# Maximum atomic spin moment, density and transverse speed of sound of crystals of space group F-43m

For 9 crystals of space group F-43m, I calculated maximum atomic spin moment, density and transverse speed of sound with PBEsol in the unnamed code, and the table collects them. Mean atomic mass in the table comes from the formula, not from the calculations.

| crystal | max. spin moment of an atom (μB) | density (g/cm³) | mean atomic mass (u) | transverse speed of sound (km/s) |
|---|---|---|---|---|
| MgCr4CdSe8 | 2.80 | 5.4 | 70 | 2.16 |
| BaCaAlRuO6 | 1.37 | 5.8 | 40 | 4.17 |
| MnAlFeNi | 2.62 | 7.2 | 49 | 3.80 |
| MnFePdSi | 3.11 | 8.3 | 61 | 2.92 |
| FeCoRuSi | 2.81 | 8.7 | 61 | 3.41 |
| Fe2CoSn | 2.73 | 9.4 | 72 | 2.71 |
| FeCoRuGe | 2.85 | 9.8 | 72 | 2.88 |
| Fe2RuSn | 2.86 | 9.9 | 83 | 2.63 |
| MnCoIrGe | 3.30 | 12.4 | 95 | 2.47 |

Of all entries, BaCaAlRuO6 shows the highest transverse speed of sound, 4.17 km/s, and MgCr4CdSe8 the lowest, 2.16 km/s. There is a tendency for transverse speed of sound and mean atomic mass to move in opposite directions: where the transverse speed of sound is higher, the mean atomic mass is usually lower. Compare Fe2RuSn with MgCr4CdSe8: Fe2RuSn has the higher transverse speed of sound, 2.63 km/s against 2.16 km/s, while its mean atomic mass of 83 u is higher than the 70 u of MgCr4CdSe8.